Calculated defect formation energy, maximum shift of a host atom and density of states near the Fermi level of point defects in crystals that contain tin

For this exercise we computed the defect formation energy, maximum shift of a host atom and density of states near the Fermi level of 10 point defects in crystals that contain tin with rev-vdW-DF2, using VASP, and collected the results in the following table.

| crystal | crystal structure | defect | defect formation energy (eV) | max. shift of a host atom (Å) | DOS within 0.4 eV of the Fermi level (states/eV per atom) |
|---|---|---|---|---|---|
| SnO | P4/nmm | Sn vacancy, cell of 31 atoms | −0.6 | 0.21 | 0.133 |
| Ge3Sn | P3m1 | Sn-on-Ge antisite (site 5 of 6), cell of 32 atoms | 0.2 | 0.13 | 0.185 |
| NbSnS4 | P3m1 | Sn interstitial, cell of 25 atoms | 0.3 | 1.23 | 0.317 |
| SnTe2 | CdI2 type | Sn-on-Te antisite, cell of 27 atoms | 0.7 | 0.09 | 0.615 |
| TiSn2Se6 | C2/m | Sn vacancy, cell of 26 atoms | 2.0 | 1.22 | 0.375 |
| CdSn5O6 | P4mm | Sn vacancy (site 3 of 5), cell of 23 atoms | 2.1 | 1.74 | 0.238 |
| TiSnTe2Se2 | Pm | Sn-on-Ti antisite, cell of 24 atoms | 2.2 | 0.35 | 0.505 |
| Mo3SnS8 | P-6m2 | S vacancy (site 1 of 4), cell of 35 atoms | 3.5 | 0.12 | 0.181 |
| WSnSe2S2 | P3m1 | S vacancy (next to 3 W), cell of 23 atoms | 4.1 | 0.18 | 0.360 |
| Ti2SnS6 | P-31m | Ti vacancy, cell of 26 atoms | 4.9 | 0.75 | 0.201 |

Knowing the density of states near the Fermi level of a crystal here tells you little about its maximum shift of a host atom, since the two show no clear connection. Of all the crystals here, the Sn vacancy in CdSn5O6 has the largest maximum shift of a host atom (1.74 Å), while the Sn-on-Te antisite in SnTe2 has the smallest (0.09 Å). The defects are taken to be neutral, with energies given for atoms exchanged with the pure elements.